Crystals of space group I-4: effective electron mass and minimum direct gap

Listed here are 13 crystals of space group I-4 with their effective electron mass and minimum direct gap, as calculated with PBE in VASP. The structures used here had been relaxed beforehand with PBEsol, not with the method of the calculations themselves. The mean atomic mass in the table is not a result of the calculations. It follows directly from the formula.

```json
[
  {"crystal": "Zr5SiN8", "electron mass (mₑ)": 2.27, "minimum direct gap (eV)": 1.64, "mean atomic mass (u)": 43},
  {"crystal": "Hf5SiN8", "electron mass (mₑ)": 2.03, "minimum direct gap (eV)": 1.86, "mean atomic mass (u)": 74},
  {"crystal": "ZrHfGe2O8", "electron mass (mₑ)": 0.87, "minimum direct gap (eV)": 4.22, "mean atomic mass (u)": 45},
  {"crystal": "SiC5N8", "electron mass (mₑ)": 0.64, "minimum direct gap (eV)": 3.23, "mean atomic mass (u)": 14},
  {"crystal": "Zr2HfSnSe8", "electron mass (mₑ)": 0.57, "minimum direct gap (eV)": 0.64, "mean atomic mass (u)": 93},
  {"crystal": "LiZnPO4", "electron mass (mₑ)": 0.53, "minimum direct gap (eV)": 5.19, "mean atomic mass (u)": 24},
  {"crystal": "Zr2HfSnS8", "electron mass (mₑ)": 0.53, "minimum direct gap (eV)": 1.15, "mean atomic mass (u)": 61},
  {"crystal": "Li2CdSiSe4", "electron mass (mₑ)": 0.27, "minimum direct gap (eV)": 2.56, "mean atomic mass (u)": 59},
  {"crystal": "SiGe5N8", "electron mass (mₑ)": 0.25, "minimum direct gap (eV)": 2.17, "mean atomic mass (u)": 36},
  {"crystal": "AlGaCdS4", "electron mass (mₑ)": 0.24, "minimum direct gap (eV)": 2.49, "mean atomic mass (u)": 48},
  {"crystal": "MgZn4S5", "electron mass (mₑ)": 0.20, "minimum direct gap (eV)": 2.46, "mean atomic mass (u)": 45},
  {"crystal": "ZnGa2Se4", "electron mass (mₑ)": 0.14, "minimum direct gap (eV)": 1.50, "mean atomic mass (u)": 74},
  {"crystal": "LiIn2CuTe4", "electron mass (mₑ)": 0.09, "minimum direct gap (eV)": 0.72, "mean atomic mass (u)": 101}
]
```

Of the crystals listed, LiZnPO4 has the largest minimum direct gap, 5.19 eV, and Zr2HfSnSe8 the smallest, 0.64 eV. Where one crystal has a higher mean atomic mass than another, its minimum direct gap is usually smaller. The minimum direct gap of Li2CdSiSe4 is larger than that of Zr5SiN8 (2.56 eV against 1.64 eV), even though Li2CdSiSe4 has the higher mean atomic mass (59 u against 43 u). Another case that does not fit is ZrHfGe2O8 compared with SiGe5N8. With 45 u against 36 u, ZrHfGe2O8 has the higher mean atomic mass, and still its minimum direct gap of 4.22 eV is larger than the 2.17 eV I obtain for SiGe5N8.